We ran r2SCAN in VASP on 16 crystals that contain antimony. What came out is the band gap and maximum zone-centre phonon frequency without LO shift you see in the table. Everything is calculated except the mean atomic mass. That one you read off the formula.

| crystal | structure | mean atomic mass (u) | band gap (eV) | max. phonon at Γ, no LO shift (cm⁻¹) |
|---|---|---|---|---|
| Al4Sb2AsP | Pmm2 | 57.2 | 1.0 | 389.3 |
| GaSbN2 | R-3m | 54.9 | 0.0 | 470.1 |
| Al2SbP | R3m | 51.7 | 0.8 | 419.4 |
| AlBSbAs | R3m | 58.6 | 0.0 | 557.1 |
| LaPtSb | half-Heusler | 151.9 | 0.3 | 152.2 |
| B5SbAs2P2 | Imm2 | 38.8 | 0.6 | 754.9 |
| Al5SbAs2P2 | Imm2 | 46.8 | 1.2 | 435.3 |
| InAlSb2 | R3m | 96.3 | 0.8 | 311.4 |
| MnNi2Sb | Heusler | 73.5 | 0.0 | 204.1 |
| In4SbAsP2 | R3m | 89.7 | 0.0 | 318.8 |
| SbSe3 | P4/mmm | 89.7 | 0.0 | 116.2 |
| Ga2SbN | P3m1 | 68.8 | 0.0 | 542.3 |
| KIn3Sb2Te2 | P-4m2 | 110.3 | 0.4 | 183.3 |
| Ca3Ag3SbP2 | P-6 | 69.7 | 0.0 | 239.7 |
| Ga5SbAs2P2 | Imm2 | 68.2 | 0.8 | 352.7 |
| NbRuSb | half-Heusler | 105.2 | 0.6 | 229.6 |

Now compare the maximum zone-centre phonon frequency without LO shift with the mean atomic mass. A higher maximum zone-centre phonon frequency without LO shift mostly comes with a lower mean atomic mass. The trend isn't perfect. Compare AlBSbAs with Al2SbP. Maximum zone-centre phonon frequency without LO shift: 557.1 cm⁻¹ and 419.4 cm⁻¹. Mean atomic mass: 58.6 u and 51.7 u. So AlBSbAs has the higher maximum zone-centre phonon frequency without LO shift, but its mean atomic mass is higher. Look at B5SbAs2P2 754.9 cm⁻¹, Al5SbAs2P2 435.3 cm⁻¹, Ga5SbAs2P2 352.7 cm⁻¹. One element walking down its group. The maximum zone-centre phonon frequency without LO shift keeps going down. Which crystal has the highest maximum zone-centre phonon frequency without LO shift? That's B5SbAs2P2, at 754.9 cm⁻¹. The lowest belongs to SbSe3, at 116.2 cm⁻¹.

Calculations like these do not show if all these crystals can be made. Some of them exist only on paper.